### Table of energy above the bulk, band gap and work function for sheets that contain tellurium

For 11 sheets that contain tellurium I calculated the energy above the bulk, band gap and work function with rVV10 in the unnamed plane-wave code. The results are in the table that follows.

| crystal | form | energy above the bulk (J/m²) | band gap (eV) | work function (eV) |
|---|---|---|---|---|
| Zr2Te3Se | 2 layers | 0.43 | 0.00 | 5.1 |
| Zr2TiWTe8 | 2 layers | 0.48 | 0.00 | 4.9 |
| ZrHfTe2Se2 | single layer | 0.39 | 0.00 | 5.1 |
| Hf2Te3S | 3 layers | 0.34 | 0.00 | 4.9 |
| Ge2Te3 | single layer | 0.45 | 0.00 | 5.2 |
| CrTe2 | 3 layers | 0.62 | 0.00 | 5.3 |
| MnGeTe3 | single layer | 0.44 | 0.00 | 4.7 |
| TaSnTe4 | single layer | 0.43 | 0.00 | 5.2 |
| Zr3TiTe8 | 2 layers | 0.40 | 0.00 | 5.0 |
| HfSnTe2Se2 | 2 layers | 0.36 | 0.00 | 5.6 |
| Ti2Te2C | single layer | 0.46 | 0.00 | 4.7 |

Comparing energy above the bulk with work function across these crystals gives no recognisable trend.